This page gives calculated volume per atom and density of states near the Fermi level for 9 crystals that contain germanium. The calculations were done in the unnamed plane-wave code at the PBE level.

```
crystal        structure  volume per atom (Å³)  DOS within 0.2 eV of the Fermi level (states/eV per atom)
LaGeSn             I-4m2                 27.81                                                      0.446
TaGe         zinc blende                 25.05                                                      0.845
Ge2Sn2TeO           P4mm                 23.06                                                      0.558
VGaGe2            P6_3mc                 18.57                                                      0.658
Pd2Si3Ge            F222                 15.70                                                      0.405
Nb3CoPd2Ge3         Amm2                 15.54                                                      0.803
MgCd2GeO4           P3m1                 15.19                                                      0.113
TiZn2Ge           P4/mmm                 15.15                                                      0.367
TaWSi2Ge2           Amm2                 15.05                                                      0.257
```

There is a rough trend that the volume per atom is larger where the density of states near the Fermi level is higher. Nb3CoPd2Ge3 and LaGeSn go the other way. Although the density of states near the Fermi level of Nb3CoPd2Ge3 (0.803 states/eV per atom) is higher than that of LaGeSn (0.446 states/eV per atom), the volume per atom of Nb3CoPd2Ge3 (15.54 Å³) is smaller than that of LaGeSn (27.81 Å³). Of all crystals in the table, TaGe has the highest density of states near the Fermi level (0.845 states/eV per atom) and MgCd2GeO4 the lowest density of states near the Fermi level (0.113 states/eV per atom). Keep in mind that PBE tends to overestimate volumes a little, which makes the densities a bit too low.